### Computed mean nearest-neighbour distance and density of states near the Fermi level for films with (11-20) faces that contain titanium

The table lists 11 films with (11-20) faces that contain titanium with their mean nearest-neighbour distance and density of states near the Fermi level. All values were calculated with PBE in Quantum ESPRESSO.

```json
[
  {"crystal": "TiMoN2(11-20)", "crystal structure": "P-6m2", "film": "8.6 Å", "mean nearest-neighbour distance (Å)": 2.077, "DOS within 0.2 eV of the Fermi level (states/eV per atom)": 0.54},
  {"crystal": "ZrHfTi2N4(11-20)", "crystal structure": "R-3m", "film": "7.8 Å", "mean nearest-neighbour distance (Å)": 2.072, "DOS within 0.2 eV of the Fermi level (states/eV per atom)": 0.54},
  {"crystal": "TiAs(11-20)", "crystal structure": "P6_3/mmc", "film": "3.7 Å", "mean nearest-neighbour distance (Å)": 2.509, "DOS within 0.2 eV of the Fermi level (states/eV per atom)": 0.69},
  {"crystal": "Ti2PN(11-20)", "crystal structure": "R-3m", "film": "6.4 Å", "mean nearest-neighbour distance (Å)": 2.150, "DOS within 0.2 eV of the Fermi level (states/eV per atom)": 0.60},
  {"crystal": "TiNb2MoN4(11-20)", "crystal structure": "P-6m2", "film": "4.4 Å", "mean nearest-neighbour distance (Å)": 2.039, "DOS within 0.2 eV of the Fermi level (states/eV per atom)": 0.52},
  {"crystal": "TiIn(11-20)", "crystal structure": "WC type", "film": "9.3 Å", "mean nearest-neighbour distance (Å)": 2.810, "DOS within 0.2 eV of the Fermi level (states/eV per atom)": 1.23},
  {"crystal": "TiBeB(11-20)", "crystal structure": "P-6m2", "film": "6.6 Å", "mean nearest-neighbour distance (Å)": 2.002, "DOS within 0.2 eV of the Fermi level (states/eV per atom)": 0.78},
  {"crystal": "ZrTiN2(11-20)", "crystal structure": "P-6m2", "film": "6.2 Å", "mean nearest-neighbour distance (Å)": 2.048, "DOS within 0.2 eV of the Fermi level (states/eV per atom)": 0.56},
  {"crystal": "Ti3NbAl2C2(11-20)", "crystal structure": "P3m1", "film": "7.7 Å", "mean nearest-neighbour distance (Å)": 2.237, "DOS within 0.2 eV of the Fermi level (states/eV per atom)": 0.71},
  {"crystal": "Ti(11-20)", "crystal structure": "P6/mmm", "film": "9.1 Å", "mean nearest-neighbour distance (Å)": 2.668, "DOS within 0.2 eV of the Fermi level (states/eV per atom)": 1.60},
  {"crystal": "Ti2PBr(11-20)", "crystal structure": "P-6m2", "film": "10.0 Å", "mean nearest-neighbour distance (Å)": 2.468, "DOS within 0.2 eV of the Fermi level (states/eV per atom)": 0.95}
]
```

As a tendency, the density of states near the Fermi level is higher in crystals whose mean nearest-neighbour distance is larger. TiMoN2(11-20) and TiBeB(11-20) go against this. TiMoN2(11-20) has a larger mean nearest-neighbour distance (2.077 Å against 2.002 Å), yet its density of states near the Fermi level is lower (0.54 states/eV per atom against 0.78 states/eV per atom).